Maximum atomic spin moment and gap between filled and empty levels in a set of point defects in crystals that contain oxygen

The table lists the maximum atomic spin moment and gap between filled and empty levels of 17 point defects in crystals that contain oxygen, calculated with PBE0 in the unnamed plane-wave code. The calculations used crystal structures that had been relaxed beforehand with PBE.

| crystal | crystal structure | defect | max. spin moment of an atom (μB) | gap between filled and empty levels (eV) |
|---|---|---|---|---|
| BaSrTi2O6 | P4mm | Fe-doped, cell of 30 atoms | 3.461 | 0.0 |
| MnO2 | P4_2nm | H-doped, cell of 36 atoms | 3.104 | 2.0 |
| Ni3SO6 | R3 | N-doped, cell of 40 atoms | 1.709 | 2.3 |
| MgZnW2O8 | P2 | W vacancy (site 2 of 2), cell of 23 atoms | 1.246 | 0.0 |
| TiVP4O14 | P1 | V-on-P antisite (site 2 of 4), cell of 40 atoms | 0.803 | 3.7 |
| ScTaO4 | C2/c | Ti-doped, cell of 24 atoms | 0.732 | 3.5 |
| ZrHfTi2O8 | Pmm2 | N-doped, cell of 24 atoms | 0.636 | 2.9 |
| Mg3Zn2O5 | R-3m | N-doped, cell of 40 atoms | 0.566 | 0.0 |
| La2Ti2O7 | Cmc2_1 | F interstitial, cell of 45 atoms | 0.556 | 3.2 |
| ZrHfSi2O8 | I-4 | N-doped, cell of 24 atoms | 0.550 | 3.7 |
| TiO2 | P3_121 | P-doped, cell of 27 atoms | 0.411 | 2.6 |
| SrCeO3 | P3m1 | Cu interstitial, −1.5% biaxial strain in the (0001) plane, cell of 46 atoms | 0.312 | 1.2 |
| SiO2 | P3_121 | 4.17% Al | 0.210 | 1.2 |
| TiSe2O6 | P2_1/c | Sb-doped, cell of 36 atoms | 0.163 | 1.7 |
| PbTiO3 | I4/m | In-doped, cell of 40 atoms | 0.114 | 2.2 |
| Ti4Bi2O11 | C2/m | Si-doped, cell of 34 atoms | 0.111 | 2.8 |
| RbNaH2O2 | Pm | 25% F, +1% biaxial strain in the (001) plane | 0.049 | 0.8 |

For these crystals, knowing the gap between filled and empty levels says little about the maximum atomic spin moment. Fe-doped BaSrTi2O6 has the largest maximum atomic spin moment in the table, 3.461 μB, and RbNaH2O2 with 25% F has the smallest, 0.049 μB.